Calculated effective hole mass and band gap of crystals that contain caesium

For 13 crystals that contain caesium, the table shows effective hole mass and band gap. These are results of LDA calculations run in GPAW 26.7.0. Before these calculations, each structure was relaxed using r2SCAN. Unlike the other columns, mean atomic mass follows from the formula alone.

```
crystal	hole mass (mₑ)	band gap (eV)	mean atomic mass (u)
CsHF2 (I4/mcm)	2.513	6.264	43
CsKH2F4 (I422)	2.859	6.190	31
CsClO3 (R3m)	2.867	5.215	43
CsGeF3 (R3c)	1.248	4.092	53
CsBaBr3 (Pnma)	1.519	4.019	102
CsSnF3 (R3c)	1.257	3.556	62
CsPbF3 (R3c)	0.632	3.354	79
CsMgI3 (P6_3/mmc)	0.960	2.987	108
Cs2TeCl6 (Fm-3m)	2.236	2.555	67
CsHgAs3O6 (R3)	0.938	1.537	59
CsMnI3 (P6_3/mmc)	2.371	1.519	114
Cs2AgSbCl6 (Fm-3m)	0.395	1.134	71
CsNiI3 (P6_3/mmc)	2.982	0.408	114
```

Crystals with a larger band gap mostly have a lower mean atomic mass. One exception: CsBaBr3 has a larger band gap than CsHgAs3O6, 4.019 eV against 1.537 eV, but a higher mean atomic mass, 102 u against 59 u.